# Band gaps for a set of crystals of four elements

For 17 crystals of four elements, the band gaps were calculated with PBE0@PBE using GPAW. The values are given below. Structural relaxation was done separately with PBEsol, and the relaxed structures were used as input. The mean atomic mass in the table is not a result of the calculations but follows directly from the formula.

| crystal | band gap (eV) | mean atomic mass (u) |
|---|---|---|
| ZnHgSeS (R3m) | 1.90 | 94.3 |
| ZnCd3Sn2O8 (Pm) | 2.77 | 54.9 |
| Cd6TeSe2S3 (Cm) | 2.00 | 88.0 |
| SrSn2PbO6 (I-42m) | 3.42 | 62.8 |
| Cs2Sn2Pb2O7 (P-3) | 4.72 | 79.2 |
| ZrGe2SnO6 (Pm) | 4.17 | 45.1 |
| Ca2YTaF12 (C222) | 7.89 | 36.1 |
| AlGaIn6P8 (Pm) | 2.21 | 64.6 |
| Zr2SiGeO8 (P-4m2) | 7.13 | 34.3 |
| RbNaI2O8 (R-3m) | 5.14 | 40.9 |
| K2CaC2O6 (R-3m) | 7.30 | 21.7 |
| AlGaInN3 (P2_1) | 3.52 | 42.3 |
| MgZnAl4O8 (F-43m) | 7.12 | 23.3 |
| K2Hg3Sn2S8 (C2) | 2.89 | 78.3 |
| Al5InAs3P3 (P1) | 2.78 | 47.3 |
| Cs2InAgCl6 (Fm-3m) | 3.04 | 70.1 |
| Y2Tl2TeS3 (Cm) | 2.73 | 101.3 |

The smallest band gap is obtained for ZnHgSeS (1.90 eV) and the largest band gap for Ca2YTaF12 (7.89 eV). A larger band gap mostly goes together with a lower mean atomic mass in this table. A counterexample is given by Cs2Sn2Pb2O7 and Al5InAs3P3. Although Cs2Sn2Pb2O7 has the larger band gap (4.72 eV against 2.78 eV), a higher mean atomic mass is obtained for it (79.2 u against 47.3 u). The mean atomic mass of ZnCd3Sn2O8 (54.9 u) and that of Y2Tl2TeS3 (101.3 u) differ clearly, even though their band gap is almost the same (2.77 eV and 2.73 eV). The mean band gap is 2.38 eV for the 4 crystals that contain sulfur and 4.71 eV for all others in the table.